**Electron affinity, minimum direct gap and ionisation energy for a set of films with (11-20) faces**

The table below lists the electron affinity, minimum direct gap and ionisation energy of 15 films with (11-20) faces, as calculated with LDA in CP2K. Before the values were computed, the structures were relaxed with r2SCAN.

\begin{tabular}{lrrrrr}
\hline
crystal & crystal structure & film & electron affinity (eV) & minimum direct gap (eV) & ionisation energy (eV) \\
\hline
GaAgO2(11-20) & R-3m & 9.0 Å & 5.0 & 0.642 & 5.7 \\
In3P2N(11-20) & P3m1 & 7.9 Å & 4.7 & 0.778 & 5.4 \\
MgS2(11-20) & R-3m & 7.9 Å & 4.3 & 1.158 & 5.3 \\
GaAlP2(11-20) & P3m1 & 5.8 Å & 4.7 & 1.221 & 5.9 \\
Mg2PCl(11-20) & P-6m2 & 11.2 Å & 4.1 & 1.286 & 5.2 \\
AlInO3(11-20) & R3m & 9.7 Å & 4.7 & 1.320 & 6.0 \\
NaSbO3(11-20) & R-3 & 8.0 Å & 5.2 & 1.800 & 7.0 \\
LaSeF(11-20) & P6\_3/mmc & 6.3 Å & 3.0 & 1.816 & 4.8 \\
ZnCdHgTe3(11-20) & P3m1 & 4.5 Å & 3.6 & 1.923 & 5.5 \\
Zn2Cd2HgS5(11-20) & R3m & 4.0 Å & 4.0 & 2.117 & 6.1 \\
ZnS(11-20) & R3m & 5.7 Å & 3.7 & 2.550 & 6.2 \\
MgTe(11-20) & wurtzite & 6.8 Å & 3.5 & 2.601 & 6.1 \\
CdHClO(11-20) & P6\_3mc & 9.1 Å & 4.5 & 2.727 & 7.2 \\
MgCdS2(11-20) & P3m1 & 4.1 Å & 3.8 & 2.835 & 6.6 \\
SiSn(11-20) & wurtzite & 4.2 Å, H-capped & 2.8 & 3.034 & 5.5 \\
\hline
\end{tabular}

At one end of the range lies NaSbO3(11-20), whose electron affinity of 5.2 eV is the largest in the table. At the other end lies SiSn(11-20), with 2.8 eV. The electron affinity and the minimum direct gap are seen to move in opposite directions in most cases, so that crystals with a larger electron affinity tend to show a smaller minimum direct gap. The trend does not hold for CdHClO(11-20) and LaSeF(11-20): although CdHClO(11-20) has the larger electron affinity of the two (4.5 eV against 3.0 eV), its minimum direct gap of 2.727 eV is larger than the 1.816 eV of LaSeF(11-20). Another case of this kind is found when NaSbO3(11-20) is compared with MgS2(11-20). The larger electron affinity belongs to NaSbO3(11-20) (5.2 eV versus 4.3 eV), but a minimum direct gap of 1.800 eV is obtained for it, which is larger than the 1.158 eV of MgS2(11-20). The 4 crystals that contain oxygen have a mean electron affinity of 4.8 eV, whereas the mean for the others is 3.8 eV.